**A comparison of formation energy and mean nearest-neighbour distance among crystals that contain mercury**

Using vdW-DF-cx calculations run in SIESTA 5.4.2, the formation energy and mean nearest-neighbour distance were determined for 6 crystals that contain mercury. The results are shown below. The mean atomic mass listed in the table is obtained from the formula, not from the calculations.

```json
[
  {"crystal": "K4ZnHgCl8", "structure": "Pm", "formation energy (eV/atom)": -1.8096, "mean nearest-neighbour distance (Å)": 2.620, "mean atomic mass (u)": 50.4},
  {"crystal": "HgSnS2", "structure": "P4mm", "formation energy (eV/atom)": -0.2666, "mean nearest-neighbour distance (Å)": 2.661, "mean atomic mass (u)": 95.9},
  {"crystal": "HgPbS2", "structure": "Amm2", "formation energy (eV/atom)": -0.5396, "mean nearest-neighbour distance (Å)": 2.684, "mean atomic mass (u)": 118.0},
  {"crystal": "ZnHg4Te5", "structure": "Imm2", "formation energy (eV/atom)": -0.1401, "mean nearest-neighbour distance (Å)": 2.739, "mean atomic mass (u)": 150.6},
  {"crystal": "MgHg4Te5", "structure": "Imm2", "formation energy (eV/atom)": -0.2534, "mean nearest-neighbour distance (Å)": 2.803, "mean atomic mass (u)": 146.5},
  {"crystal": "HgSb3", "structure": "I4/mmm", "formation energy (eV/atom)": 0.1404, "mean nearest-neighbour distance (Å)": 3.237, "mean atomic mass (u)": 141.5}
]
```

In these crystals, a larger mean nearest-neighbour distance generally goes along with a higher formation energy. A counterexample is provided by HgPbS2, whose mean nearest-neighbour distance of 2.684 Å is larger than the 2.661 Å of HgSnS2, while its formation energy of -0.5396 eV/atom is lower than that of HgSnS2, which is -0.2666 eV/atom. Among all entries, the largest mean nearest-neighbour distance is found for HgSb3 and the smallest mean nearest-neighbour distance for K4ZnHgCl8, with values of 3.237 Å and 2.620 Å respectively.